**Point defects in crystals that contain yttrium: gap between filled and empty levels and maximum atomic spin moment**

The table below lists the gap between filled and empty levels and maximum atomic spin moment of 10 point defects in crystals that contain yttrium, all calculated at the PBEsol level with SIESTA 5.4.2.

| crystal | crystal structure | defect | gap between filled and empty levels (eV) | max. spin moment of an atom (μB) |
|---|---|---|---|---|
| Y2TaNbO8 | C2 | Ba-doped, cell of 24 atoms | 0.00 | 0.160 |
| LaYO3 | P-3m1 | 16.7% Ba | 0.00 | 0.123 |
| La5YO9 | P3m1 | La vacancy (site 3 of 5), cell of 44 atoms | 0.00 | 0.318 |
| LaYAl2O6 | R32 | Al vacancy, cell of 39 atoms | 0.00 | 0.390 |
| Y2Si2O7 | P2_1/m | Al-doped, cell of 44 atoms | 0.00 | 0.127 |
| Cs2YAgBr6 | Fm-3m | Cs interstitial, cell of 31 atoms | 0.03 | 0.218 |
| YNbO4 | P2/c | Y vacancy, cell of 23 atoms | 0.05 | 0.539 |
| Na3CaYSe4 | P-43m | Pb-doped, cell of 36 atoms | 0.10 | 0.160 |
| YCd2BiBr2O4 | Pm | 25% S | 0.15 | 0.561 |
| Y2Sc4O9 | R3 | 5.56% N | 0.93 | 0.590 |

The maximum atomic spin moment and the gap between filled and empty levels broadly rise together: where the one is larger, the other is usually larger as well. The tendency does not hold for the Al vacancy in LaYAl2O6 and Pb-doped Na3CaYSe4. Although the maximum atomic spin moment of the Al vacancy in LaYAl2O6 is larger (0.390 μB as against 0.160 μB), its gap between filled and empty levels of 0.00 eV is smaller than the 0.10 eV of Pb-doped Na3CaYSe4.